Point defects in crystals that contain silicon and their defect formation energy, maximum shift of a host atom and density of states near the Fermi level

The numbers below are calculated, not measured. They give defect formation energy, maximum shift of a host atom and density of states near the Fermi level for 13 point defects in crystals that contain silicon, from r2SCAN runs in the unnamed plane-wave code.

```
crystal      crystal structure                                                                 defect  defect formation energy (eV)  max. shift of a host atom (Å)  DOS within 0.4 eV of the Fermi level (states/eV per atom)
Zr3TiPt4Si4                 Pm             Zr vacancy (next to 6 Pt, 5 Si and 4 Zr), cell of 23 atoms                           3.9                           0.13                                                       0.47
Nb2Si3C5                  Imm2                             Si vacancy (site 1 of 2), cell of 29 atoms                           2.6                           0.44                                                       0.29
Si2GeSnC2                I-4m2                                       C interstitial, cell of 55 atoms                           2.6                           0.69                                                       0.10
Ta2SiGe                   Pmm2                                           Ge vacancy, cell of 31 atoms                           2.1                           0.16                                                       0.42
Ba5Si3                  P4/ncc                            Si vacancy (next to 9 Ba), cell of 31 atoms                           1.8                           0.14                                                       0.56
TaSi4C5                    R3m                              C vacancy (site 2 of 5), cell of 39 atoms                           1.1                           0.19                                                       0.16
Si3GeC2                 Cmc2_1                      Ge-on-Si antisite (site 2 of 3), cell of 24 atoms                           0.8                           0.08                                                       0.10
SiGeSn2                   P3m1            Si-on-Sn antisite (next to 3 Ge and 1 Si), cell of 32 atoms                           0.1                           0.16                                                       0.13
Ti2TaVSi4                 Pmm2                                     Ta-on-V antisite, cell of 32 atoms                           0.1                           0.14                                                       0.49
NiSi2                   I4/mcm  Si vacancy, +0.8% biaxial strain in the (001) plane, cell of 23 atoms                          -0.1                           0.65                                                       0.28
CaMgSi2Ge2                 R3m                      Ge-on-Si antisite (site 1 of 2), cell of 24 atoms                          -0.2                           0.06                                                       0.17
LiRh2Si2                P4/mbm                                    Li-on-Si antisite, cell of 30 atoms                          -0.2                           0.20                                                       0.23
Si5Ge5Pb2                 P3m1                             Si vacancy (site 5 of 5), cell of 35 atoms                          -0.3                           0.49                                                       0.19
```

For maximum shift of a host atom, the C interstitial in Si2GeSnC2 is at the top with 0.69 Å. The Ge-on-Si antisite in CaMgSi2Ge2 is at the bottom with 0.06 Å. In this set, density of states near the Fermi level and maximum shift of a host atom look unrelated.